Calculated maximum gap near the Fermi level, outward shift of the neighbours and maximum shift of a host atom for point defects in crystals that contain silicon

The maximum gap near the Fermi level, outward shift of the neighbours and maximum shift of a host atom of 8 point defects in crystals that contain silicon were calculated with r2SCAN, using VASP, and are given in the table.

| crystal | crystal structure | defect | max. gap near the Fermi level (eV) | mean outward shift of neighbours (Å) | max. shift of a host atom (Å) |
|---|---|---|---|---|---|
| Si5Ge6Sn | Pm | Si-on-Ge antisite (site 6 of 6), cell of 24 atoms | 0.527 | 0.0 | 0.032 |
| Si2Ge3Sn | I-4m2 | Sn-on-Ge antisite (next to 2 Si and 2 Sn), cell of 30 atoms | 0.379 | 0.1 | 0.135 |
| Mg8SiGe3 | Pm-3m | Mg vacancy, cell of 23 atoms | 0.479 | 0.0 | 0.137 |
| Si3Ge4Sn3 | Cm | Ge-on-Sn antisite (site 2 of 3), cell of 30 atoms | 0.355 | −0.1 | 0.138 |
| SiC | P6_3mc | C-on-Si antisite (site 2 of 2), cell of 32 atoms | 1.770 | −0.2 | 0.195 |
| SiO2 | Fddd | O vacancy (site 2 of 2), cell of 35 atoms | 5.894 | −0.3 | 0.279 |
| SiGe2SnO8 | Cmmm | O vacancy (next to 2 Ge and 1 Sn), cell of 23 atoms | 2.549 | −0.2 | 0.684 |
| SiGeO4 | I-4 | Si vacancy, cell of 29 atoms | 3.977 | −0.2 | 0.898 |

Crystals with a larger maximum gap near the Fermi level mostly have a smaller outward shift of the neighbours, with some exceptions. One exception: the maximum gap near the Fermi level of the Si-on-Ge antisite in Si5Ge6Sn is larger than that of the Ge-on-Sn antisite in Si3Ge4Sn3, 0.527 eV against 0.355 eV, yet its outward shift of the neighbours, 0.0 Å, is larger than −0.1 Å. The O vacancy in SiO2 has the largest maximum gap near the Fermi level at 5.894 eV. The Ge-on-Sn antisite in Si3Ge4Sn3 has the smallest maximum gap near the Fermi level at 0.355 eV.